### Cobalt-doped crystals: distance to the site's neighbours and substitution energy

The following table gives calculated values for the distance to the site's neighbours and substitution energy of 14 cobalt-doped crystals. All values come from PBE calculations performed in VASP 6.6.1.

```
crystal,crystal structure,defect,mean distance to neighbours (Å),substitution energy (eV)
Na2Pt,Cmcm,"Co-doped, +1.5% biaxial strain in the (10-10) plane, cell of 24 atoms",3.2209,2.5
Ag,fcc,"Co-doped, cell of 27 atoms",2.8796,1.3
Lu2AgIrBi2,R3m,"Co-doped, cell of 24 atoms",2.7997,0.9
AlNi,R-3m,"Co-doped, cell of 32 atoms",2.6130,0.4
PdSbTe,P2_13,"Co-doped, cell of 24 atoms",2.6054,0.6
PdPt3Si4,Pm,"Co-doped, cell of 32 atoms",2.6039,-0.1
Al3NiCu,P3m1,"Co-doped, cell of 30 atoms",2.5545,0.0
Fe,I4/mmm,"Co-doped, cell of 32 atoms",2.4795,0.2
TiPtGe,half-Heusler,"Co-doped, cell of 24 atoms",2.4679,1.1
HfNi2,cubic Laves,"Co-doped, cell of 24 atoms",2.4471,0.2
HfPtSi,Pnma,"Co-doped, cell of 24 atoms",2.3967,0.8
CuAg3Cl4,P-43m,"Co-doped, cell of 32 atoms",2.3164,1.2
FeS2,Pa-3,"Co-doped, cell of 24 atoms",2.2758,0.5
NaLi7O4,P-43m,"Co-doped, cell of 48 atoms",2.2395,2.7
```

Of all the entries, Co-doped NaLi7O4 shows the highest substitution energy (2.7 eV) and Co-doped PdPt3Si4 the lowest (-0.1 eV). The values of the distance to the site's neighbours and the substitution energy vary independently of each other in this table, as far as can be seen. Although the distance to the site's neighbours of Co-doped FeS2 (2.2758 Å) is close to that of Co-doped NaLi7O4 (2.2395 Å), the two differ markedly in substitution energy, with 0.5 eV and 2.7 eV.

The energies listed refer to neutral defects and to exchange of atoms with the pure elements.